Covered here: 8 point defects in crystals that contain copper, each with its distance to the site's neighbours and change in volume per atom as calculated by PBEsol in VASP.

\begin{tabular}{lrrrr}
\hline
crystal & crystal structure & defect & mean distance to neighbours (Å) & change in volume (\%) \\
\hline
Ga2InCuO4 & P-6m2 & 6.25\% As & 2.711 & 9.48 \\
Cu7Ag2Au3 & P-4m2 & 7.14\% Mn & 2.733 & 0.88 \\
MgZnCu & Imma & 25\% Cd & 2.966 & -0.16 \\
SrCu2Sb2 & P4/nmm & 25\% Bi & 2.699 & 2.24 \\
LaCu5 & P6/mmm & 3.33\% Au & 2.617 & 1.06 \\
Cu & fcc & Nb-doped, cell of 27 atoms & 2.581 & 2.79 \\
Cu3AsS4 & P-43m & Ge-doped, cell of 32 atoms & 2.275 & -0.36 \\
Cu3AsSe4 & I-42m & Sn-doped, cell of 32 atoms & 2.572 & 0.96 \\
\hline
\end{tabular}

In this set, knowing the distance to the site's neighbours of a crystal says little about its change in volume per atom. Ga2InCuO4 with 6.25% As and SrCu2Sb2 with 25% Bi have nearly the same distance to the site's neighbours (2.711 Å and 2.699 Å) but clearly different change in volume per atom: 9.48 % against 2.24 %.